Surface energy and band gap calculated for films that contain antimony

This memo collects calculated surface energy and band gap for 13 films that contain antimony. The calculations were run with PBEsol in VASP 6.6.1.

```
crystal,crystal structure,film,surface energy (J/m²),band gap (eV)
SbPO4(010),P2_1/m,10.9 Å,0.187,3.5
Ga5SbAs2P2(010),Cm,8.0 Å,0.675,0.9
CaCd2Sb2(10-11),P-3m1,7.1 Å,0.556,0.8
YPtSb(110),half-Heusler,4.6 Å,1.243,0.2
In2SbP(11-20),R-3m,7.9 Å,0.587,0.0
Ga2InSb3(100),I-4m2,6.6 Å,0.535,0.0
In3Sb2As(10-10),P-3m1,10.6 Å,0.575,0.0
In2Au3Sb(010),C2/m,7.9 Å,0.389,0.0
AlIn2SbP2(11-20),P-3m1,7.6 Å,0.485,0.0
MnNi2Sb(110),Heusler,8.4 Å,1.169,0.0
LuNiSb(110),half-Heusler,10.9 Å,1.531,0.0
SrAg4Sb2(10-10),R-3m,5.4 Å,0.799,0.0
InAlSb2(010),Cm,8.4 Å,0.453,0.0
```

No consistent pattern links the band gap to the surface energy here. The mean surface energy is 0.504 J/m² for the 6 crystals that contain indium, and 0.880 J/m² for all the others.